### Table of effective electron mass, lattice parameter c and mean nearest-neighbour distance for crystals of space group P4/mnc

The table lists the effective electron mass, lattice parameter c and mean nearest-neighbour distance of 6 crystals of space group P4/mnc, calculated with r2SCAN in VASP.

| crystal | electron mass (mₑ) | c (Å) | mean nearest-neighbour distance (Å) |
|---|---|---|---|
| K2SnCl6 | 0.6 | 10.3222 | 2.6310 |
| K2SnBr6 | 0.5 | 11.0590 | 2.8077 |
| K2SnI6 | 0.4 | 12.2464 | 3.0755 |
| K2GeBr6 | 0.5 | 10.8366 | 2.7057 |
| K2PbBr6 | 0.4 | 11.3140 | 2.8877 |
| K2TeBr6 | 0.6 | 11.1427 | 2.8801 |

The largest mean nearest-neighbour distance in the table belongs to K2SnI6, at 3.0755 Å, and the smallest to K2SnCl6, at 2.6310 Å. Ranking the crystals by mean nearest-neighbour distance gives the same sequence as ranking them by lattice parameter c, with no exception. In K2SnCl6 2.6310 Å, K2SnBr6 2.8077 Å, K2SnI6 3.0755 Å, only one element changes, down its group, and the mean nearest-neighbour distance grows with every step.